Elastic constant C44, elastic constant C33, elastic constant C11 and minimum optical phonon frequency for a set of crystals of three elements

For 13 crystals of three elements, the elastic constant C44, elastic constant C33, elastic constant C11 and minimum optical phonon frequency given here were calculated with PBE, using VASP.

| crystal | structure | C44 (GPa) | C33 (GPa) | C11 (GPa) | min. optical phonon at Γ (cm⁻¹) |
|---|---|---|---|---|---|
| TiMoN2 | P-3m1 | 247.1 | 747.1 | 526.32 | 221.76 |
| GaMoSi | P3_212 | 106.1 | 414.9 | 335.34 | 108.67 |
| TiMoN | R3m | 17.5 | 406.5 | 377.05 | 191.28 |
| AlIn2N3 | P-3m1 | 100.8 | 395.4 | 334.31 | 108.49 |
| YTaO4 | I4_1md | 77.5 | 375.5 | 368.28 | 75.97 |
| YScN2 | P4/nmm | 134.6 | 334.9 | 345.87 | 119.26 |
| Si4SnC5 | I-4m2 | 189.7 | 332.1 | 433.73 | 139.39 |
| AlBAs2 | P-4m2 | 72.2 | 178.7 | 175.83 | 122.16 |
| Zn2AlNi3 | P4/mmm | 112.2 | 157.4 | 196.28 | 119.27 |
| GaInAs2 | P-4m2 | 39.8 | 83.4 | 98.65 | 59.51 |
| Zn2CdTe3 | P3m1 | 16.1 | 76.3 | 66.64 | 30.50 |
| NaAsF4 | R-3m | 28.6 | 74.2 | 93.56 | −207.46 |
| ScTlTe2 | R-3m | 24.7 | 55.7 | 59.38 | 40.73 |

- Crystals with a higher elastic constant C11 tend, on the whole, to have a higher minimum optical phonon frequency as well.
- One departure from this pattern concerns YTaO4 and AlBAs2. The elastic constant C11 of YTaO4 is higher (368.28 GPa against 175.83 GPa), while its minimum optical phonon frequency is lower (75.97 cm⁻¹ against 122.16 cm⁻¹).
- The minimum optical phonon frequency ranges from −207.46 cm⁻¹ for NaAsF4 to 221.76 cm⁻¹ for TiMoN2.
- Separating the 3 crystals that contain arsenic from the others gives mean minimum optical phonon frequency values of −8.60 cm⁻¹ and 115.53 cm⁻¹ respectively.

In the table below, a negative frequency denotes an imaginary mode. Its presence indicates that the structure is not stable in this form.